We consider 10 crystals that contain zinc. Their effective hole mass, density, mean nearest-neighbour distance and effective electron mass, given in the table, are results of PBEsol calculations carried out in Quantum ESPRESSO 7.5.

| crystal | structure | hole mass (mₑ) | density (g/cm³) | mean nearest-neighbour distance (Å) | electron mass (mₑ) |
|---|---|---|---|---|---|
| ZnCd2Te2Se | Imm2 | 0.1 | 5.749 | 2.65 | 0.057 |
| ZnCd2Te3 | Cmc2_1 | 0.2 | 5.808 | 2.69 | 0.066 |
| ZnTe | R3m | 0.2 | 5.726 | 2.63 | 0.085 |
| ZnO | wurtzite | 0.4 | 5.729 | 1.97 | 0.136 |
| CdZnS2 | P6_3mc | 0.4 | 4.591 | 2.37 | 0.140 |
| VZn3N3 | P6_3/mmc | 0.1 | 5.830 | 1.88 | 0.144 |
| MgZn5S6 | P3m1 | 0.5 | 3.817 | 2.33 | 0.178 |
| MgZn3O4 | Cmc2_1 | 0.7 | 5.002 | 1.97 | 0.212 |
| Zn3GaBN4 | Cc | 0.9 | 4.976 | 1.75 | 0.263 |
| Mg5ZnO6 | C2/m | 1.7 | 4.158 | 2.10 | 0.328 |

On the whole, crystals with a larger effective electron mass also have a larger effective hole mass. One exception is VZn3N3. Its effective electron mass of 0.144 mₑ exceeds the 0.066 mₑ of ZnCd2Te3, while its effective hole mass, at 0.1 mₑ, is smaller than that of ZnCd2Te3, at 0.2 mₑ. The mean effective electron mass is 0.069 mₑ among the 3 crystals that contain tellurium and 0.200 mₑ among the rest.